Summary of work function, mean nearest-neighbour distance, surface energy and density of states near the Fermi level in films with (311) faces

Using the unnamed code with PBEsol, we computed work function, mean nearest-neighbour distance, surface energy and density of states near the Fermi level for 14 films with (311) faces. The values follow.

| crystal | crystal structure | film | work function (eV) | mean nearest-neighbour distance (Å) | surface energy (J/m²) | DOS within 0.2 eV of the Fermi level (states/eV per atom) |
|---|---|---|---|---|---|---|
| ThB6(311) | Pm-3m | 4.9 Å | 4.3 | 1.819 | 2.46 | 0.3 |
| Ni3Si(311) | Cu3Au type | 7.3 Å | 4.8 | 2.323 | 2.67 | 0.9 |
| AlNi3(311) | Cu3Au type | 4.2 Å | 4.7 | 2.356 | 2.67 | 1.2 |
| Ni3Ge(311) | Cu3Au type | 5.3 Å | 4.7 | 2.374 | 2.36 | 1.0 |
| GaFe3(311) | Cu3Au type | 4.3 Å | 4.6 | 2.382 | 2.36 | 0.8 |
| FeNi3(311) | Cu3Au type | 5.3 Å | 4.6 | 2.385 | 2.87 | 1.1 |
| Co3Rh(311) | Cu3Au type | 6.5 Å | 4.7 | 2.392 | 2.77 | 1.3 |
| MnNi3(311) | Cu3Au type | 6.3 Å | 4.6 | 2.398 | 2.83 | 1.3 |
| Al2Pt(311) | antifluorite | 7.1 Å | 4.5 | 2.466 | 1.88 | 0.5 |
| Cu(311) | fcc | 10.8 Å | 4.5 | 2.467 | 1.93 | 0.3 |
| VIr3(311) | Cu3Au type | 3.4 Å | 4.8 | 2.474 | 3.49 | 1.5 |
| Rh(311) | fcc | 9.1 Å | 4.9 | 2.597 | 2.88 | 1.5 |
| CuAu3(311) | Cu3Au type | 7.2 Å | 5.0 | 2.626 | 1.31 | 0.3 |
| InPt3(311) | Cu3Au type | 3.6 Å | 4.8 | 2.638 | 1.74 | 0.8 |

A higher surface energy mostly goes with a higher density of states near the Fermi level. One case against the tendency is ThB6(311) versus InPt3(311): surface energy 2.46 J/m² against 1.74 J/m², but density of states near the Fermi level 0.3 states/eV per atom against 0.8 states/eV per atom, so the density of states near the Fermi level of ThB6(311) is lower. In a further exception, the surface energy of FeNi3(311) is higher than that of Co3Rh(311), 2.87 J/m² against 2.77 J/m², while its density of states near the Fermi level is lower, 1.1 states/eV per atom against 1.3 states/eV per atom.